Results for films that contain yttrium: calculated ionisation energy, minimum direct gap and electron affinity

For each of 11 films that contain yttrium, the ionisation energy, minimum direct gap and electron affinity given in the table were obtained from PBEsol calculations carried out with VASP.

```
crystal,crystal structure,film,ionisation energy (eV),minimum direct gap (eV),electron affinity (eV)
YGaO3(001),C2/m,6.0 Å,6.4,2.154,4.3
Y2TeO2(100),I4/mmm,3.9 Å,4.5,1.293,3.2
YSc2AlInN5(010),Imm2,9.2 Å,3.9,0.846,3.0
YAuO2(10-10),P6_3/mmc,15.3 Å,5.5,2.596,2.9
YZnPO(11-20),R-3m,7.7 Å,4.2,1.421,2.8
YSc2InN4(100),I-4m2,9.2 Å,3.8,0.994,2.8
YScAlN3(11-20),P3m1,8.0 Å,3.2,0.936,2.5
YGa2InN4(010),–,"12 Å, Y at the surface",3.1,0.716,2.3
Y2AlGaN4(010),Cm,7.0 Å,3.7,1.582,2.1
LaYSc2O6(010),Cm,5.2 Å,4.4,3.002,1.5
LiYO2(010),P2_1/c,15.2 Å,4.6,3.056,1.5
```

Among the crystals in the table, YGaO3(001) has the highest ionisation energy, at 6.4 eV, and YGa2InN4(010) has the lowest ionisation energy, at 3.1 eV. A positive relation between minimum direct gap and ionisation energy is apparent. Crystals whose minimum direct gap is larger generally have a higher ionisation energy, though not in every case. One departure from the trend concerns Y2AlGaN4(010) and Y2TeO2(100). With 1.582 eV against 1.293 eV, Y2AlGaN4(010) has the larger minimum direct gap, but its ionisation energy (3.7 eV) is lower than that of Y2TeO2(100) (4.5 eV). Crystals that contain oxygen, 6 in number, show a mean ionisation energy of 4.9 eV, while the others show 3.5 eV.